For 8 crystals of space group Pmc2_1 that contain arsenic I calculated the lattice parameter b, density, mean nearest-neighbour distance and lattice parameter c with PET-OMat-S, running the calculations in UPET. The results are in the table that follows.

```json
[
  {"crystal": "Ga2SbAs", "b (Å)": 7.31, "density (g/cm³)": 5.2, "mean nearest-neighbour distance (Å)": 2.546, "c (Å)": 6.9467},
  {"crystal": "AlInAs2", "b (Å)": 7.28, "density (g/cm³)": 4.6, "mean nearest-neighbour distance (Å)": 2.529, "c (Å)": 6.8986},
  {"crystal": "ZrAsP", "b (Å)": 8.94, "density (g/cm³)": 6.0, "mean nearest-neighbour distance (Å)": 2.674, "c (Å)": 6.6826},
  {"crystal": "GaAlAs2", "b (Å)": 7.01, "density (g/cm³)": 4.3, "mean nearest-neighbour distance (Å)": 2.481, "c (Å)": 6.6583},
  {"crystal": "In2AsN", "b (Å)": 6.91, "density (g/cm³)": 6.0, "mean nearest-neighbour distance (Å)": 2.326, "c (Å)": 6.4566},
  {"crystal": "Ga2AsN", "b (Å)": 6.33, "density (g/cm³)": 5.6, "mean nearest-neighbour distance (Å)": 2.127, "c (Å)": 5.9264},
  {"crystal": "AlGaAsN", "b (Å)": 6.27, "density (g/cm³)": 4.7, "mean nearest-neighbour distance (Å)": 2.089, "c (Å)": 5.8669},
  {"crystal": "Mn2AsP", "b (Å)": 5.95, "density (g/cm³)": 6.8, "mean nearest-neighbour distance (Å)": 2.303, "c (Å)": 5.3135}
]
```

As a tendency, the lattice parameter c and the lattice parameter b rise together in this table. Compare Ga2SbAs with ZrAsP. Although Ga2SbAs has the larger lattice parameter c, 6.9467 Å against 6.6826 Å, its lattice parameter b of 7.31 Å is smaller than that of ZrAsP, 8.94 Å. ZrAsP and GaAlAs2 have nearly the same lattice parameter c, 6.6826 Å and 6.6583 Å, but clearly different lattice parameters b: 8.94 Å and 7.01 Å.